The band gaps of crystals of space group C222 that contain arsenic as calculated

I used SIESTA 5.4.2 with PBE to calculate the band gaps of 6 crystals of space group C222 that contain arsenic. The table collects the results. The mean atomic mass in the table is not a calculated result. It follows from the formula.

| crystal | mean atomic mass (u) | band gap (eV) |
|---|---|---|
| Al6Sb4AsP | 62.9 | 0.9 |
| Al6BiSbAs4 | 66.0 | 0.8 |
| AlGa5As6 | 68.8 | 0.5 |
| AlIn4SbAs6 | 88.1 | 0.0 |
| AlIn4BAs6 | 78.9 | 0.0 |
| AlGaIn4As6 | 83.8 | 0.0 |

Crystals with a higher mean atomic mass mostly have a smaller band gap. Averaged over the 3 crystals that contain indium, the band gap is 0.0 eV. For the rest it is 0.7 eV.